**Calculated c-axis Drude plasma energy, c-axis product of resistivity and mean free path, volume per atom and density of crystals that contain nickel**

Using PBE in VASP, we calculate the c-axis Drude plasma energy, c-axis product of resistivity and mean free path, volume per atom and density for each of 6 crystals that contain nickel. The table shows the values.

```
crystal   structure  c-axis Drude plasma energy (eV)  c-axis product of resistivity and mean free path (×10⁻¹⁶ Ω m²)  volume per atom (Å³)  density (g/cm³)
FeNi3         P-6m2                            4.755                                                            11.3                 11.07              8.7
FeCoNi         I4mm                            5.795                                                             8.2                 11.19              8.6
TiGaCoNi       P4mm                            2.629                                                            19.8                 12.88              7.6
CoNiSi2      P4/mmm                            5.027                                                            10.6                 11.00              6.6
Al2NiRh        P3m1                            3.260                                                            19.0                 13.94              6.4
Al3Ni2        P-3m1                            4.557                                                            18.2                 13.88              4.7
```

The c-axis product of resistivity and mean free path tends to rise with the volume per atom: where the volume per atom is larger, the c-axis product of resistivity and mean free path is mostly larger too. FeCoNi and FeNi3 go against this tendency. The volume per atom of FeCoNi is larger (11.19 Å³ against 11.07 Å³), yet its c-axis product of resistivity and mean free path is smaller (8.2 ×10⁻¹⁶ Ω m² against 11.3 ×10⁻¹⁶ Ω m²).

The 3 crystals that contain cobalt have a mean volume per atom of 11.69 Å³, the others one of 12.96 Å³. The volume per atom ranges from 11.00 Å³ for CoNiSi2 to 13.94 Å³ for Al2NiRh. Volumes from PBE tend to be slightly larger than measured ones, which makes densities slightly too low.